Table of volume per atom and maximum atomic spin moment for crystals that contain zirconium

The table lists volume per atom and maximum atomic spin moment for 9 crystals that contain zirconium. All values were calculated with PBE+U in VASP.

| crystal | structure | volume per atom (Å³) | max. spin moment of an atom (μB) |
|---|---|---|---|
| ZrMn4Sn5O15 | Cmm2 | 13.8 | 3.93 |
| Zr2CoO5 | Cmcm | 13.8 | 2.73 |
| RbZrNiF7 | Cmcm | 15.1 | 1.86 |
| Ba2ZrMnO6 | Fm-3m | 13.5 | 3.09 |
| Eu6Zr2Hf3S16 | I4/mmm | 25.0 | 6.74 |
| GdZrPt6 | P6_3/mmc | 17.2 | 6.87 |
| Sr4ZrMn3O12 | Cmmm | 12.5 | 3.40 |
| Li2ZrFeF8 | I-4 | 11.1 | 3.80 |
| K4Zr3V2O12 | P-3m1 | 14.1 | 1.14 |

The volume per atom does not follow the maximum atomic spin moment in any clear way. Eu6Zr2Hf3S16 and GdZrPt6 have nearly the same maximum atomic spin moment, 6.74 μB and 6.87 μB. Their volume per atom differs clearly, 25.0 Å³ against 17.2 Å³. The table can be split by whether the crystals contain oxygen. The 5 that do have a mean volume per atom of 13.5 Å³. The others have a mean of 17.1 Å³. The volume per atom is largest for Eu6Zr2Hf3S16 (25.0 Å³) and smallest for Li2ZrFeF8 (11.1 Å³).